This brief collects calculated values of maximum zone-centre phonon frequency without LO shift, volume per atom and elastic constant C13 for 10 crystals that contain copper. All calculations were done with PET-OMat-S in UPET.

```
crystal,structure,"max. phonon at Γ, no LO shift (cm⁻¹)",volume per atom (Å³),C13 (GPa)
CdCu2S2,I4/mmm,256.41,17.1,35.2
Lu2Ga8Cu,P4/mmm,208.98,18.3,52.7
Al6CoCu,P-6m2,370.23,14.9,53.8
InCu2Sb,P4/mmm,132.63,18.6,64.6
AlCu3Pt,R3m,323.29,13.4,95.2
CuAuAs,P4/nmm,220.95,17.2,96.5
Ga2CuPt,P4/mmm,221.93,14.8,110.0
Fe5Cu4Pt,P4/mmm,259.05,12.3,128.6
Co5NiCu2,P4/mmm,263.73,11.1,139.1
CuRu3,P-6m2,283.82,13.5,143.2
```

In most cases, a crystal whose elastic constant C13 is higher has a smaller volume per atom. For InCu2Sb and CdCu2S2, the relation is reversed. The elastic constant C13 of InCu2Sb is higher (64.6 GPa against 35.2 GPa), but its volume per atom is larger (18.6 Å³ against 17.1 Å³).

A similar elastic constant C13 does not mean a similar volume per atom. For AlCu3Pt and CuAuAs, the elastic constant C13 is 95.2 GPa and 96.5 GPa, while the volume per atom is 13.4 Å³ and 17.2 Å³. Of all entries, CdCu2S2 shows the lowest elastic constant C13, 35.2 GPa, while CuRu3 shows the highest, 143.2 GPa.